Point defects in crystals that contain oxygen and their calculated change in volume per atom and distance to the site's neighbours

The change in volume per atom and distance to the site's neighbours given here for 15 point defects in crystals that contain oxygen were obtained by calculation, with PBE as the method and VASP as the code.

```
crystal	crystal structure	defect	change in volume (%)	mean distance to neighbours (Å)
Mg2ScGa3O8	Cm	Ge-doped, cell of 28 atoms	1.14	1.89
Si3SnO8	C2/m	Ge-doped, cell of 36 atoms	1.68	1.90
ReO3	ReO3 type	W-doped, cell of 32 atoms	0.32	1.91
TiSiO4	Pnc2	V-doped, cell of 24 atoms	-0.59	1.94
HfSi3O8	P2/m	6.25% N	0.62	1.98
MgGa2O4	spinel	Ge-doped, cell of 28 atoms	1.71	2.04
MgZn5O6	R3	Mn-doped, cell of 24 atoms	0.74	2.05
Ga2O3	R-3c	12.5% Ge	2.45	2.05
WGeO5	Pmma	Ta-doped, cell of 28 atoms	0.71	2.06
GaInCu2O4	P-3m1	Sn-doped, cell of 32 atoms	3.83	2.18
SnO2	P4_2/mnm	Bi-doped, cell of 24 atoms	3.24	2.21
HfSnO4	Cmmm	F-doped, cell of 24 atoms	2.96	2.27
V2Mn2O7	C2/m	Cu-doped, cell of 33 atoms	0.01	2.28
Ba2MgB6O12	R-3	Na-doped, cell of 42 atoms	-0.11	2.89
Ba3Zr2HfO9	P4/mmm	K-doped, cell of 30 atoms	-0.19	3.03
```

Among all entries, Sn-doped GaInCu2O4 shows the largest change in volume per atom and V-doped TiSiO4 the smallest change in volume per atom, with values of 3.83 % and -0.59 % respectively. The distance to the site's neighbours gives little indication of the change in volume per atom here, since the two do not follow each other in any clear way. Averaged over the 3 crystals that contain tin, the change in volume per atom is 2.63 %. For the rest of the table the mean is 0.89 %.